Mean nearest-neighbour distance and bulk modulus across crystals that contain cadmium

Ran 12 crystals that contain cadmium in UPET with PET-MAD-S 1.6. The table lists the resulting mean nearest-neighbour distance and bulk modulus. Not computed: mean atomic mass. It is fixed by the formula.

\begin{tabular}{lrrrr}
\hline
crystal & structure & mean nearest-neighbour distance (Å) & bulk modulus (GPa) & mean atomic mass (u) \\
\hline
Cd2SiGeO6 & R3 & 1.89 & 186.21 & 42 \\
CdGeB4 & Pmmm & 2.06 & 128.37 & 38 \\
MgZn2CdS4 & Pm & 2.37 & 66.43 & 49 \\
YCdPd & half-Heusler & 2.87 & 66.27 & 103 \\
ZnCdHg2SeS3 & Pmm2 & 2.47 & 57.15 & 94 \\
CdHg2S3 & P3m1 & 2.56 & 56.06 & 102 \\
Sr2CdSe2F2 & P-4m2 & 2.57 & 53.59 & 69 \\
SrLaCd4 & F-43m & 3.20 & 50.69 & 113 \\
CdPbAs2 & I-42d & 2.67 & 49.70 & 117 \\
ZnCd2Te3 & I-4m2 & 2.75 & 40.66 & 112 \\
Mg10TlCd & C2 & 3.13 & 39.61 & 47 \\
Mg2ZnCdTe4 & Cm & 2.73 & 38.43 & 92 \\
\hline
\end{tabular}

As mean nearest-neighbour distance goes up, bulk modulus mostly goes down. A few rows do not fit. One case that does not fit: SrLaCd4 against Mg2ZnCdTe4. The mean nearest-neighbour distance of SrLaCd4 is larger (3.20 Å against 2.73 Å). Its bulk modulus is higher (50.69 GPa against 38.43 GPa). Cd2SiGeO6 has the highest bulk modulus in the table, 186.21 GPa. Mg2ZnCdTe4 has the lowest, 38.43 GPa.